# Change in volume per atom, distance to the site's neighbours and maximum gap near the Fermi level across a set of point defects in crystals that contain lead

Using the unnamed code with r2SCAN, I calculated the change in volume per atom, distance to the site's neighbours and maximum gap near the Fermi level of 10 point defects in crystals that contain lead, as listed below.

| crystal | crystal structure | defect | change in volume (%) | mean distance to neighbours (Å) | max. gap near the Fermi level (eV) |
|---|---|---|---|---|---|
| WPb2O5 | C2/m | V-doped, cell of 32 atoms | −4.710 | 1.7215 | 3.143 |
| Pb3TeS2 | P-3m1 | As-doped, cell of 24 atoms | −2.573 | 3.0294 | 0.497 |
| Pb3Se2S | Immm | Ga-doped, cell of 30 atoms | −1.950 | 3.0054 | 0.462 |
| Pb4TeSe3 | Cmmm | Sb-doped, cell of 32 atoms | −0.761 | 3.1228 | 0.343 |
| MgPb5Se4S2 | C2/m | Sb-doped, cell of 48 atoms | −0.451 | 2.9302 | 0.994 |
| Ti3PbO7 | P2_1/m | Sn-doped, cell of 44 atoms | −0.407 | 2.4025 | 1.716 |
| PbSbS2Br | C2/m | As-doped, cell of 30 atoms | 0.331 | 2.8413 | 0.966 |
| CdPb4Te5 | I4/m | I-doped, cell of 40 atoms | 0.630 | 3.3974 | 0.346 |
| CaHf2PbO6 | Imm2 | La-doped, cell of 40 atoms | 1.127 | 2.4842 | 3.796 |
| KNaLi6Pb2O8 | P1 | Mg-doped, cell of 36 atoms | 2.335 | 1.9481 | 2.010 |

- Crystals with a larger maximum gap near the Fermi level mostly had a smaller distance to the site's neighbours.
- One exception was La-doped CaHf2PbO6: its maximum gap near the Fermi level was larger than that of Mg-doped KNaLi6Pb2O8 (3.796 eV against 2.010 eV), yet its distance to the site's neighbours was larger (2.4842 Å against 1.9481 Å).
- In terms of maximum gap near the Fermi level, La-doped CaHf2PbO6 was at the top with 3.796 eV and Sb-doped Pb4TeSe3 at the bottom with 0.343 eV.